**A look at crystals of space group Cm that contain oxygen through their band gaps**

None of the numbers in this table were measured. They are the band gaps of 7 crystals of space group Cm that contain oxygen, computed with PW91 in VASP. The crystal structures used here had been relaxed beforehand with a different method, PBEsol. The mean atomic mass in the table is not a result of the calculations. It follows directly from the chemical formula.

```
crystal    band gap (eV)  mean atomic mass (u)
HfCd2SnO6           1.59                  61.8
Y2ZrHfO7            4.52                  50.9
Y2HfGeO7            4.36                  49.2
Y2HfTiO7            4.21                  46.9
Y2HfSiO7            4.79                  45.1
ZrTiO4              2.90                  33.8
NbVO5               1.73                  32.0
```

The largest band gap belongs to Y2HfSiO7 (4.79 eV), while HfCd2SnO6 has the smallest (1.59 eV). The mean atomic mass does not appear to follow the band gap in any clear way for this set of crystals. As a rule, PW91 underestimates band gaps compared with measurement.